I calculated the maximum gap near the Fermi level, change in volume per atom and distance to the site's neighbours of 11 point defects in crystals that contain oxygen with B3LYP, using the unnamed code, and collected the results in the following table.

```
crystal,crystal structure,defect,max. gap near the Fermi level (eV),change in volume (%),mean distance to neighbours (Å)
GaInO3,P6_3/mmc,25% Al,3.40,-1.5,1.9029
SnO2,Pa-3,"Mn-doped, cell of 48 atoms",2.81,-1.5,1.9665
In2Ge2O7,Fd-3m,"Si-doped, cell of 44 atoms",3.13,-1.2,1.8071
Ca3SnO,Pm-3m,"Ge-doped, cell of 40 atoms",0.88,-0.8,3.3946
TiO2,Pnma,"W-doped, cell of 24 atoms",2.68,1.7,2.0159
MgGeO3,R-3,"Na-doped, cell of 40 atoms",4.96,1.7,2.2487
Sr2GeO4,Ama2,"Y-doped, cell of 28 atoms",2.50,2.0,2.2290
SrSc2O4,Cmcm,"Bi-doped, cell of 42 atoms",3.91,2.7,2.3563
Al4Bi2O9,Pbam,"S-doped, cell of 30 atoms",4.04,4.5,2.3160
SrTiO3,I4/mcm,"Se-doped, cell of 40 atoms",3.21,7.8,2.3690
Ca3SiO,Imma,25% S,1.69,9.5,2.6841
```

No clear relation between maximum gap near the Fermi level and distance to the site's neighbours could be seen in this table.